## Crystals that contain titanium: formation energy and volume per atom

For this part of the report, 11 crystals that contain titanium were calculated with SevenNet-0+D3(BJ) in SevenNet 0.13.0, and their formation energy and volume per atom are given in the table.

```
crystal     structure  formation energy (eV/atom)  volume per atom (Å³)
ZrHfTi2S8        Cmm2                      -1.414                 20.81
Ba2ZrTiO6      P4/mmm                      -3.277                 14.00
Ba3ZrTi2O9       Cmm2                      -3.266                 13.85
BaTi2PbO6        P4mm                      -2.809                 12.74
SrTiO3           Amm2                      -3.278                 12.03
Hf2TiSnO8        Immm                      -3.010                 12.03
Ti2SiSnO8       I-4m2                      -2.436                 10.94
Hf2TiSiO8          Pm                      -3.192                 10.82
ZrHfTi2O8         I-4                      -3.325                 10.67
TiSiO4           Cmmm                      -2.896                  9.16
TiSiO4         I4_1md                      -2.861                  9.13
```

The highest formation energy in the table was found for ZrHfTi2S8, at -1.414 eV/atom, while the lowest formation energy was that of ZrHfTi2O8, at -3.325 eV/atom. No clear relation between volume per atom and formation energy could be seen in this table.